All values in the table were calculated with PW91 using GPAW 26.7.0. They cover the formation energy and minimum direct gap of 6 crystals that contain calcium.

| crystal | structure | formation energy (eV/atom) | minimum direct gap (eV) |
|---|---|---|---|
| CaF2 | Pmc2_1 | −3.7730 | 6.7 |
| CaF2 | P4/mmm | −3.7155 | 5.8 |
| CaMgS2 | R-3m | −1.8279 | 3.5 |
| CaPdF6 | R-3 | −2.3169 | 2.1 |
| CaF2 | Pnma | −3.9038 | 7.5 |
| CaPdBr6 | R-3 | −0.9526 | 0.8 |

The minimum direct gap ranges from 0.8 eV for CaPdBr6 to 7.5 eV for CaF2 (Pnma). A larger minimum direct gap mostly goes with a lower formation energy. CaMgS2 has a larger minimum direct gap than CaPdF6, 3.5 eV against 2.1 eV, but a higher formation energy, −1.8279 eV/atom against −2.3169 eV/atom. This runs against the trend.